**Crystals of three elements: degree of spin polarisation near the Fermi level and maximum atomic spin moment**

For 7 crystals of three elements we computed the degree of spin polarisation near the Fermi level and maximum atomic spin moment with rSCAN in VASP, and the results are collected in the table. The crystal structures were relaxed beforehand with PBE, a different method from the one used for these values. The mean atomic mass in the table is not a result of the calculations but follows directly from the formula.

| crystal | structure | degree of spin polarisation (%) | mean atomic mass (u) | max. spin moment of an atom (μB) |
|---|---|---|---|---|
| CrSbN | P4/nmm | 22.5 | 62.59 | 0.605 |
| Co3InN | Pm-3m | 48.9 | 61.13 | 1.118 |
| GaCuO2 | P3m1 | 57.1 | 41.32 | 0.180 |
| Ni4PdPt | R-3m | 61.3 | 89.38 | 0.861 |
| Fe3Co2Pd | Cmmm | 63.7 | 65.30 | 3.145 |
| Li2FeTe2 | P-4m2 | 99.4 | 64.98 | 3.463 |
| VCrO4 | Cmmm | 100.0 | 27.82 | 2.494 |

- If you compare two crystals from the table, the one with the larger maximum atomic spin moment usually also has the higher degree of spin polarisation near the Fermi level.
- An example that breaks the trend is CrSbN, which has a larger maximum atomic spin moment than GaCuO2 (0.605 μB and 0.180 μB) but a degree of spin polarisation near the Fermi level that is lower (22.5 % and 57.1 %).
- The highest degree of spin polarisation near the Fermi level belongs to VCrO4 (100.0 %), the lowest degree of spin polarisation near the Fermi level to CrSbN (22.5 %).